Here are calculated values for 15 point defects in crystals that contain strontium, covering distance to the site's neighbours and change in volume per atom, obtained with r2SCAN using the unnamed code.

```
crystal     crystal structure                      defect  mean distance to neighbours (Å)  change in volume (%)
SrCd2AsP                 P4mm                      25% Ag                             2.89                -2.417
BaSrZrTiO6             P4_2/m   V-doped, cell of 40 atoms                             1.97                -1.757
SrZn2Sb2                P-3m1  Ge-doped, cell of 30 atoms                             2.52                -1.623
SrCuSeF                P4/nmm   S-doped, cell of 32 atoms                             2.38                -0.874
SrCu4As2                 R-3m                     12.5% S                             2.42                -0.618
SrPdP                P6_3/mmc   S-doped, cell of 24 atoms                             2.44                -0.320
Sr2Cu3O5                 Cmmm  Li-doped, cell of 40 atoms                             2.04                -0.140
Sr3NbAl2O9              P-3m1                    11.1% La                             2.70                -0.019
Sr2TiNbO6              P4/mmm  Co-doped, cell of 40 atoms                             2.06                 0.192
Sr2GeO4                  Ama2   Y-doped, cell of 28 atoms                             2.20                 0.582
SrCa2Cu3O6               Cmmm   F-doped, cell of 24 atoms                             2.08                 1.147
BaSrHf2O6                Imm2                     16.7% F                             2.24                 2.285
SrAl4O7                  C2/c  Pb-doped, cell of 48 atoms                             2.19                 2.669
SrO2                     Cmcm                      25% Ba                             2.65                 5.671
Sr3MnN3                P6_3/m   P-doped, cell of 28 atoms                             2.16                 5.715
```

Of all the entries, SrCd2AsP with 25% Ag shows the largest distance to the site's neighbours (2.89 Å) and V-doped BaSrZrTiO6 the smallest (1.97 Å). In this table the distance to the site's neighbours and the change in volume per atom show no clear relation to each other.